# Arsenic-doped crystals: substitution energy, change in volume per atom and density of states near the Fermi level

The following table covers 9 arsenic-doped crystals and gives their substitution energy, change in volume per atom and density of states near the Fermi level as calculated with r2SCAN in the unnamed code.

| crystal | crystal structure | defect | substitution energy (eV) | change in volume (%) | DOS within 0.4 eV of the Fermi level (states/eV per atom) |
|---|---|---|---|---|---|
| Y2Al3SiSn | Cm | As-doped, cell of 28 atoms | -1.067 | -1.8 | 0.3 |
| Si2Ge5Sn | P3m1 | As-doped, cell of 32 atoms | 0.116 | -1.0 | 0.1 |
| Y2AlSi2 | Immm | As-doped, cell of 35 atoms | -0.866 | 0.3 | 0.4 |
| Ni2Ge | P6_3/mmc | As-doped, cell of 36 atoms | 0.310 | 0.3 | 0.6 |
| Si2Ge7Sn | R3m | As-doped, cell of 30 atoms | 0.665 | 0.7 | 0.1 |
| MoN | P6_3mc | As-doped, cell of 48 atoms | 4.691 | 0.9 | 0.4 |
| SiGeSn2 | P3m1 | As-doped, cell of 32 atoms | 0.042 | 0.9 | 0.2 |
| Co3NiSi8 | Pmmm | As-doped, cell of 24 atoms | 0.862 | 1.0 | 0.2 |
| CdO | rock salt | As-doped, cell of 32 atoms | 4.829 | 4.5 | 0.2 |

As-doped CdO tops the table in substitution energy with 4.829 eV. As-doped Y2Al3SiSn sits at the bottom with -1.067 eV. In general, where the substitution energy is higher, the change in volume per atom is larger too. The trend fails for As-doped Ni2Ge against As-doped SiGeSn2: As-doped Ni2Ge leads in substitution energy (0.310 eV against 0.042 eV), but its change in volume per atom is smaller (0.3 % against 0.9 %). The 6 crystals that contain silicon have a mean substitution energy of -0.041 eV, the others 3.277 eV.

All defects are neutral, and their energies refer to atoms exchanged with the pure elements.